This entry holds the mean nearest-neighbour distance and density of states near the Fermi level of 11 films that contain titanium, as calculated with PBEsol in VASP 6.6.1.

```
crystal         crystal structure                     film  mean nearest-neighbour distance (Å)  DOS within 0.2 eV of the Fermi level (states/eV per atom)
TiW2(001)                    Fmmm                   13.3 Å                               2.6664                                                       1.02
ZrHfTi2N4(100)             I4/mmm                    8.8 Å                               2.0950                                                       0.48
LuTiN2(110)                P4/mmm                    4.5 Å                               2.0895                                                       0.50
Ti2Si3Ge(100)                  C2                    4.2 Å                               2.4611                                                       0.65
TiTaNbC3(110)                I4mm                    6.6 Å                               2.1224                                                       0.23
Ti2SnBrN3(110)             P4/mmm                    8.6 Å                               2.0890                                                       0.29
TiGaSb(100)                  Fdd2                    6.6 Å                               2.6669                                                       0.92
Ti2Ni(111)           antifluorite                   13.3 Å                               2.4805                                                       1.71
TiSi(010)                    Cmmm                    6.2 Å                               2.6171                                                       0.73
HfTi2CN2(010)                Imm2                    4.3 Å                               2.0878                                                       0.45
TiCo(110)                       –  12 Å, Ti at the surface                               2.4721                                                       0.98
```

There is a tendency for density of states near the Fermi level and mean nearest-neighbour distance to go up together, with some exceptions. For Ti2Ni(111) and TiGaSb(100) the order is different: Ti2Ni(111) has the higher density of states near the Fermi level (1.71 states/eV per atom versus 0.92 states/eV per atom), while its mean nearest-neighbour distance (2.4805 Å) is smaller than that of TiGaSb(100) (2.6669 Å). The largest mean nearest-neighbour distance in the table belongs to TiGaSb(100) (2.6669 Å), the smallest to HfTi2CN2(010) (2.0878 Å).